### Reading a table of crystals that contain lithium: band gaps

The band gaps of 9 crystals that contain lithium appear in the table that follows. They come from calculations with LDA, carried out in FLEUR MaX-R8.1. It should be borne in mind that the atomic positions and cell shapes come from a prior relaxation with r2SCAN. The mean atomic mass is not a result of the calculations. It follows directly from the chemical formula.

```
crystal   structure  mean atomic mass (u)  band gap (eV)
LiYbRhSb      F-43m                101.17            0.0
LiAg2Sn      P4/mmm                 85.35            0.0
Li2AgBi       F-43m                 82.68            0.0
LiAg2Sn     Heusler                 85.35            0.0
Li3Bi         Fm-3m                 57.45            0.4
LiLuRhSb      F-43m                101.64            0.5
LiTaO3          R3c                 47.18            3.8
Li2ICl       P4/mmm                 44.06            4.4
LiCl      rock salt                 21.20            6.1
```

Of the crystals listed, 3 contain silver. Their mean band gap is 0.0 eV, against 2.5 eV for the others. Crystals with a larger band gap tend, on the whole, to have a lower mean atomic mass. Compare LiLuRhSb with Li2AgBi: LiLuRhSb has the larger band gap, 0.5 eV as against 0.0 eV, and yet its mean atomic mass (101.64 u) is higher than that of Li2AgBi (82.68 u).